Calculations with PBEsol in the unnamed plane-wave code gave the volume per atom and net spin moment per atom of 6 crystals that contain dysprosium shown in the table.

```
crystal       structure  volume per atom (Å³)  net moment per atom (μB)
LiDySe2            R-3m                22.152                       1.2
DyRh3C            Pm-3m                13.983                       1.0
DyAl2       cubic Laves                19.705                       1.6
LaDyNi2C4          Amm2                12.603                       0.6
DyPtBi     half-Heusler                24.651                       1.6
DyAl          CsCl type                22.482                       2.4
```

Net spin moment per atom and volume per atom tend to rise together across the table. DyAl2 and LiDySe2 do not follow this tendency. The net spin moment per atom of DyAl2 is larger (1.6 μB vs. 1.2 μB), yet its volume per atom is smaller than that of LiDySe2 (19.705 Å³ vs. 22.152 Å³). Among the crystals listed, volume per atom is largest for DyPtBi and smallest for LaDyNi2C4, with 24.651 Å³ and 12.603 Å³ respectively.